### Results on volume per atom and Fermi velocity for crystals of space group Cmcm

This report covers 12 crystals of space group Cmcm. Their volume per atom and Fermi velocity were obtained from PBE calculations carried out in SIESTA and are given in the following table. The mean atomic mass listed in the table is not a result of the calculations but follows directly from the chemical formula.

| crystal | mean atomic mass (u) | volume per atom (Å³) | mean Fermi velocity (×10⁵ m/s) |
|---|---|---|---|
| Au | 196.97 | 18.3 | 12.871 |
| LaAu | 167.94 | 27.5 | 4.284 |
| SrPb | 147.41 | 37.4 | 5.330 |
| HfAl | 102.74 | 19.1 | 4.946 |
| LaNi | 98.80 | 23.0 | 3.645 |
| SrPd | 97.02 | 27.6 | 3.735 |
| TaB | 95.88 | 11.4 | 6.577 |
| CaGa | 54.90 | 26.3 | 5.176 |
| MoB | 53.38 | 10.4 | 5.671 |
| NbB | 51.86 | 11.5 | 5.872 |
| NiB | 34.75 | 8.1 | 4.287 |
| VB | 30.88 | 9.1 | 3.881 |

- The values of volume per atom are bounded by those of SrPb and NiB, at 37.4 Å³ and 8.1 Å³ respectively.
- Crystals with a higher mean atomic mass tend to have a larger volume per atom as well, although the relation is not strict.
- One departure from the trend concerns Au and SrPd. With a mean atomic mass of 196.97 u, Au lies above SrPd at 97.02 u, but its volume per atom, 18.3 Å³, is smaller than that of SrPd, 27.6 Å³.

PBE usually gives volumes slightly larger than measured, and consequently densities that are slightly too low.